### Crystals that contain germanium and their density, minimum direct gap and volume per atom

Here we look at 16 crystals that contain germanium. For each one, RPBE calculations in GPAW 26.7.0 gave the density, minimum direct gap and volume per atom shown in the table.

```
crystal,structure,density (g/cm³),minimum direct gap (eV),volume per atom (Å³)
SiGeO4,Cmmm,5.0,2.41,9.1
Si2GeSnO8,Cmm2,5.3,1.95,9.8
HfSi2GeO8,Cmm2,6.1,2.29,9.9
ZrSi2GeO8,Cmm2,4.8,2.25,9.9
GeO2,rutile,5.8,0.98,10.0
TiGeO4,Cmmm,4.9,1.21,10.5
GeSnO4,Cmmm,6.2,0.56,11.4
GeO2,P3_221,3.8,3.14,15.2
SiGeO4,F-43m,2.3,3.66,19.9
Si5Ge,P3m1,2.8,1.33,21.4
Si3Ge,P3m1,3.0,0.48,21.7
Si3Ge,P-4m2,3.0,0.78,21.7
SiGe,wurtzite,3.7,0.38,22.6
SiGe,P-6m2,3.7,0.36,22.6
Si4GeSn,P3m1,3.5,0.28,23.9
TiGe,zinc blende,3.9,0.31,25.7
```

As a rule, the larger the minimum direct gap, the smaller the volume per atom, though not without exceptions. One pair that goes against it is SiGeO4 (F-43m) (minimum direct gap 3.66 eV, volume per atom 19.9 Å³) and Si2GeSnO8 (minimum direct gap 1.95 eV, volume per atom 9.8 Å³). SiGeO4 (F-43m) has the larger minimum direct gap, yet its volume per atom is larger. Start with the extremes: the volume per atom is largest for TiGe, at 25.7 Å³, and smallest for SiGeO4 (Cmmm), at 9.1 Å³. Mean volume per atom: 11.7 Å³ for the 9 crystals that contain oxygen, 22.8 Å³ for all others.

Since RPBE usually gives volumes a bit larger than measured, its densities tend to be a bit too low. Not all of these crystals may be possible to make, and calculations of this kind cannot decide that. Some exist only on paper.